Using the unnamed code with r2SCAN, the ionisation energy, electron affinity and minimum direct gap were calculated for 12 films that contain oxygen. The table shows the results. Structures were not relaxed with the method used here but earlier, with PBEsol.

| crystal | crystal structure | film | ionisation energy (eV) | electron affinity (eV) | minimum direct gap (eV) |
|---|---|---|---|---|---|
| NaCoO2(11-20) | R-3m | 7.2 Å | 3.502 | 3.118 | 0.41 |
| Ba2LaTaO6(010) | C2/m | 12.1 Å | 5.130 | 2.156 | 2.97 |
| Ag2O(111) | Pn-3m | 10.9 Å | 5.059 | 4.434 | 0.62 |
| Y2O3(100) | C2/m | 11.3 Å | 5.362 | 1.301 | 4.09 |
| Cd2H2BrClO2(11-20) | P3m1 | 3.7 Å | 7.715 | 3.776 | 3.94 |
| NbAlO4(010) | Pnc2 | 4.6 Å | 9.130 | 4.760 | 4.37 |
| Sc2Si2O7(110) | C2/m | 15.2 Å | 7.520 | 2.846 | 4.76 |
| Ca3CdO4(110) | P4/mmm | 7.1 Å | 4.282 | 1.913 | 2.71 |
| CdTiO3(10-11) | R-3 | 17.3 Å | 6.428 | 3.123 | 3.41 |
| TiWO4(100) | Imm2 | 4.0 Å | 4.629 | 3.898 | 0.85 |
| Na2PbO2(010) | P2_12_12_1 | 10.1 Å | 4.125 | 1.612 | 2.59 |
| MgZn3O4(010) | Cm | 6.5 Å | 6.081 | 3.799 | 2.29 |

At the top of the range of ionisation energy is NbAlO4(010) with 9.130 eV. At the bottom is NaCoO2(11-20) with 3.502 eV. On the whole, the minimum direct gap is larger where the ionisation energy is higher. The tendency does not hold for Ag2O(111) and Na2PbO2(010): Ag2O(111) has the higher ionisation energy, 5.059 eV against 4.125 eV, but a smaller minimum direct gap, 0.62 eV against 2.59 eV. Compare CdTiO3(10-11) and Y2O3(100) as well. The ionisation energy of CdTiO3(10-11) (6.428 eV) is higher than that of Y2O3(100) (5.362 eV), while the minimum direct gap of CdTiO3(10-11) is smaller, with 3.41 eV against 4.09 eV.